Calculations with the unnamed plane-wave code at the r2SCAN level furnish the c-axis Drude plasma energy, lattice parameter a and basal-plane product of resistivity and mean free path of the 8 crystals of space group P4/nmm that contain vanadium collected in the following table.

```
crystal  c-axis Drude plasma energy (eV)   a (Å)  basal-plane product of resistivity and mean free path (×10⁻¹⁶ Ω m²)
V2Pd                                2.80  2.9798                                                                 6.96
TaV                                 6.40  3.1351                                                                 4.34
VSiGe                               3.92  3.1870                                                                11.28
VAu                                 3.02  3.1945                                                                 9.97
TiVSi                               2.75  3.4967                                                                 9.18
TiVGe                               2.82  3.5694                                                                11.65
TaVGe                               3.94  3.5867                                                                13.38
TaVSi                               2.65  3.6795                                                                10.74
```

The lattice parameter a is largest for TaVSi, with 3.6795 Å, and smallest for V2Pd, with 2.9798 Å. Taken as a whole, the table shows the basal-plane product of resistivity and mean free path increasing with the lattice parameter a, albeit not in every case. Compare TiVSi with VSiGe. With 3.4967 Å against 3.1870 Å, TiVSi has a larger lattice parameter a, yet its basal-plane product of resistivity and mean free path of 9.18 ×10⁻¹⁶ Ω m² is smaller than the 11.28 ×10⁻¹⁶ Ω m² of VSiGe. Likewise, TaVSi has a larger lattice parameter a than TiVGe (3.6795 Å and 3.5694 Å respectively), but the basal-plane product of resistivity and mean free path of TaVSi, at 10.74 ×10⁻¹⁶ Ω m², is smaller than that of TiVGe, at 11.65 ×10⁻¹⁶ Ω m².